# Calculated surface energy, work function and mean nearest-neighbour distance of films that contain carbon

The values in this table come from PBEsol calculations in the unnamed code and cover the surface energy, work function and mean nearest-neighbour distance of 7 films that contain carbon.

```json
[
  {"crystal": "TaNbC2(10-10)", "crystal structure": "P-3m1", "film": "16.2 Å", "surface energy (J/m²)": 2.245, "work function (eV)": 4.672, "mean nearest-neighbour distance (Å)": 2.21},
  {"crystal": "Ta2Mo2CN(100)", "crystal structure": "I-4m2", "film": "8.7 Å", "surface energy (J/m²)": 2.365, "work function (eV)": 4.077, "mean nearest-neighbour distance (Å)": 2.09},
  {"crystal": "TaC(110)", "crystal structure": "rock salt", "film": "14.1 Å", "surface energy (J/m²)": 3.605, "work function (eV)": 4.167, "mean nearest-neighbour distance (Å)": 2.17},
  {"crystal": "Sc3RuC4(100)", "crystal structure": "Immm", "film": "4.9 Å", "surface energy (J/m²)": 2.399, "work function (eV)": 3.621, "mean nearest-neighbour distance (Å)": 1.83},
  {"crystal": "Al2TeC(11-20)", "crystal structure": "R3m", "film": "16.3 Å", "surface energy (J/m²)": 0.277, "work function (eV)": 4.478, "mean nearest-neighbour distance (Å)": 2.10},
  {"crystal": "ZrHf4C5(100)", "crystal structure": "C2/m", "film": "4.7 Å", "surface energy (J/m²)": 4.350, "work function (eV)": 4.006, "mean nearest-neighbour distance (Å)": 2.14},
  {"crystal": "Cr2GaC(10-10)", "crystal structure": "P6_3/mmc", "film": "12.3 Å", "surface energy (J/m²)": 2.837, "work function (eV)": 3.997, "mean nearest-neighbour distance (Å)": 2.09}
]
```

- The table shows a tendency for the mean nearest-neighbour distance to increase along with the work function.
- Ta2Mo2CN(100) departs from this tendency: its work function is larger than that of ZrHf4C5(100) (4.077 eV against 4.006 eV), yet its mean nearest-neighbour distance is smaller (2.09 Å against 2.14 Å).
- Of all entries, TaNbC2(10-10) reaches the largest work function (4.672 eV), while Sc3RuC4(100) shows the smallest (3.621 eV).